Computed band gaps for crystals of three elements

The following table gives calculated values of band gaps for 12 crystals of three elements. The calculations were carried out in VASP at the mBJ level. The structures used here were not relaxed in the present calculations but had previously been relaxed with PBEsol. The column giving the mean atomic mass is determined by the formula of each crystal rather than by the calculations.

| crystal | structure | mean atomic mass (u) | band gap (eV) |
|---|---|---|---|
| Y4P2O3 | P-6m2 | 51.73 | 0.0 |
| SnPbSe2 | P4/mmm | 120.96 | 0.0 |
| Zn3HgTe4 | Cm | 113.39 | 1.5 |
| BeCdF4 | Cmmm | 32.90 | 7.1 |
| Pb2SeS | R-3m | 131.36 | 0.9 |
| ZnSnAs2 | I-42d | 83.48 | 0.8 |
| Mg2ZnO3 | I4/mmm | 27.00 | 4.2 |
| ScInN2 | Pm | 46.95 | 2.5 |
| MgZn4O5 | I-4 | 36.58 | 3.0 |
| TaHO3 | R-3 | 45.99 | 3.9 |
| ZnCd4Te5 | Cm | 115.30 | 1.9 |
| MgHgSe2 | R3m | 95.71 | 1.2 |

On the whole, the band gap is smaller where the mean atomic mass is higher, even if not every pair of crystals follows this pattern. One pair that departs from this trend is ZnCd4Te5 and Y4P2O3. Although the mean atomic mass of ZnCd4Te5 is higher (115.30 u compared with 51.73 u), its band gap of 1.9 eV is larger than the 0.0 eV found for Y4P2O3. The mean band gap amounts to 0.7 eV among the 3 crystals that contain selenium and to 2.8 eV among the remaining ones.